Crystals of space group Pnma, calculated band gap, density and mean nearest-neighbour distance

We ran LAK calculations in VASP 6.6.1 for 10 crystals of space group Pnma. The table shows the resulting band gap, density and mean nearest-neighbour distance. The mean atomic mass follows directly from each formula.

| crystal | band gap (eV) | density (g/cm³) | mean atomic mass (u) | mean nearest-neighbour distance (Å) |
|---|---|---|---|---|
| Li2HClO | 5.57 | 1.52 | 13 | 1.63 |
| Li2HIO | 4.88 | 2.75 | 32 | 1.71 |
| BaO2 | 4.07 | 5.44 | 56 | 1.84 |
| CoMoB | 0.00 | 8.83 | 55 | 2.19 |
| NiGe | 0.00 | 7.83 | 66 | 2.36 |
| IrGe | 0.00 | 13.63 | 132 | 2.49 |
| CsSnBr3 | 2.89 | 4.28 | 98 | 3.05 |
| CsPbBr3 | 3.39 | 4.98 | 116 | 3.14 |
| CsSrBr3 | 5.08 | 3.94 | 92 | 3.16 |
| CsBaBr3 | 4.90 | 4.06 | 102 | 3.31 |

A higher density mostly goes with a smaller band gap here. BaO2 breaks the pattern when set beside CsSnBr3. Its density is higher (5.44 g/cm³ against 4.28 g/cm³). Its band gap, however, is larger (4.07 eV against 2.89 eV). The mean band gap is 4.84 eV for the 3 crystals that contain oxygen. It is 2.32 eV for all other entries.